The table lists the formation energy, minimum direct gap and volume per atom of 11 crystals of space group Pm. All values were calculated with PBEsol in GPAW 26.7.0.

```
crystal,formation energy (eV/atom),minimum direct gap (eV),volume per atom (Å³)
Zr3HfO8,-3.5349,4.4,11.7
ZrTi2Pb3O9,-2.4158,2.2,13.2
Y2Br3Cl3,-2.2250,3.2,27.6
K2PNO6,-1.5537,3.1,17.2
Zr3Si3N8,-1.1773,1.9,13.5
Ta3Al3N8,-1.0799,2.4,13.3
Mo2Sn2N5F5,-0.9220,0.4,14.6
Cd4TeSeS2,-0.5263,0.2,27.6
Zn2Pb2TeSe3,-0.4525,0.9,27.9
Mg4CdHgAs4,-0.3928,0.2,21.4
Si7Ge9,0.0222,0.2,21.6
```

The minimum direct gap and the formation energy tend to move in opposite directions. This holds for most entries. K2PNO6 and ZrTi2Pb3O9 go against this tendency. K2PNO6 has the larger minimum direct gap, 3.1 eV against 2.2 eV. Yet its formation energy is higher, −1.5537 eV/atom against −2.4158 eV/atom. The 3 crystals that contain oxygen have a mean minimum direct gap of 3.2 eV. The others have a mean of 1.2 eV.

Whether all of these crystals can be made is not settled by calculations of this kind. Some are known only on paper.